**A table of crystals that contain tellurium with band gaps**

Here are 15 crystals that contain tellurium. We calculated their band gaps with revPBE, using GPAW 26.7.0. The structures weren't relaxed with the same method. That was done beforehand with PBEsol. The mean atomic mass is here for reference. It's fixed by the formula, not computed.

```
crystal             band gap (eV)  mean atomic mass (u)
Cd3Hg3Te5Se (Cm)            0.000                 138.0
YAuTe2 (P3m1)               0.215                 135.3
ZrWTe8 (P422)               0.000                 129.6
BaSrZr2Te6 (P-6m2)          0.000                 117.3
MnIn2SnTe4 (I-42m)          0.000                 114.2
Cd3TeSe2 (Cm)               0.489                 103.8
Cd4TeSe2S (Pmm2)            0.644                  95.9
Mg3Cd3Te5Se (Cm)            1.322                  93.9
Zn4Te3Se (P-43m)            1.278                  90.4
Zn2TeSe (P-4m2)             1.170                  84.3
TiPbTeO2 (Pmm2)             0.000                  82.9
MgTe (wurtzite)             2.492                  76.0
Mg3Zn3Te2Se4 (Cm)           1.665                  70.0
Mg3Te2Se (P-3m1)            0.594                  67.8
ZnTeO4 (F-43m)              1.806                  42.8
```

Mean band gap: 1.518 eV for the 4 crystals that contain magnesium, 0.509 eV for the others. Put the band gap next to the mean atomic mass. Mostly, when one goes up, the other goes down. The trend isn't perfect. Compare Cd3TeSe2 with TiPbTeO2. Band gap: 0.489 eV and 0.000 eV. Mean atomic mass: 103.8 u and 82.9 u. So Cd3TeSe2 has the larger band gap, but its mean atomic mass is higher. One more case is Mg3Cd3Te5Se against Mg3Te2Se. The band gap goes 1.322 eV for Mg3Cd3Te5Se and 0.594 eV for Mg3Te2Se. The mean atomic mass goes 93.9 u for Mg3Cd3Te5Se and 67.8 u for Mg3Te2Se. So Mg3Cd3Te5Se has the larger band gap, but its mean atomic mass is higher. With revPBE, the band gaps usually come out too small compared to measurement.